For 14 point defects in crystals that contain nitrogen, the density of states near the Fermi level and substitution energy come from calculations with PBEsol in VASP. The table collects them.

| crystal | crystal structure | defect | DOS within 0.4 eV of the Fermi level (states/eV per atom) | substitution energy (eV) |
|---|---|---|---|---|
| B4AsN3 | Pmm2 | Zn-doped, cell of 32 atoms | 0.036 | 2.0 |
| Zr3CN2 | P-3m1 | Sc-doped, cell of 24 atoms | 0.263 | -0.4 |
| Zr2HfNbN4 | P-6m2 | B-doped, cell of 32 atoms | 0.298 | 2.2 |
| Zr6CN5 | P2/m | P-doped, cell of 24 atoms | 0.310 | 3.1 |
| Zr3HfN4 | Cmmm | Bi-doped, cell of 32 atoms | 0.317 | 7.5 |
| ZrTi2CN2 | I4mm | S-doped, cell of 30 atoms | 0.329 | 3.2 |
| TiWN2 | P-6m2 | Bi-doped, cell of 36 atoms | 0.349 | 7.1 |
| HfNb2CN2 | P-3m1 | Zr-doped, cell of 24 atoms | 0.361 | 0.1 |
| NbMoN2 | P-6m2 | Sn-doped, cell of 36 atoms | 0.392 | 2.7 |
| ZrN | NiAs type | O-doped, cell of 36 atoms | 0.392 | -1.6 |
| TaNb2CN2 | P3m1 | Bi-doped, cell of 24 atoms | 0.401 | 6.8 |
| MoN | P6_3mc | Zr-doped, cell of 32 atoms | 0.445 | -1.7 |
| SrN2 | I4/mmm | C-doped, cell of 24 atoms | 0.477 | 0.4 |
| W2MoN3 | P-6m2 | S-doped, cell of 24 atoms | 0.528 | 2.3 |

Of all crystals in the table, S-doped W2MoN3 has the highest density of states near the Fermi level and Zn-doped B4AsN3 the lowest. In this table, the substitution energy and the density of states near the Fermi level show no clear relation. The 3 crystals that contain molybdenum have a mean density of states near the Fermi level of 0.455 states/eV per atom. The others have a mean of 0.321 states/eV per atom.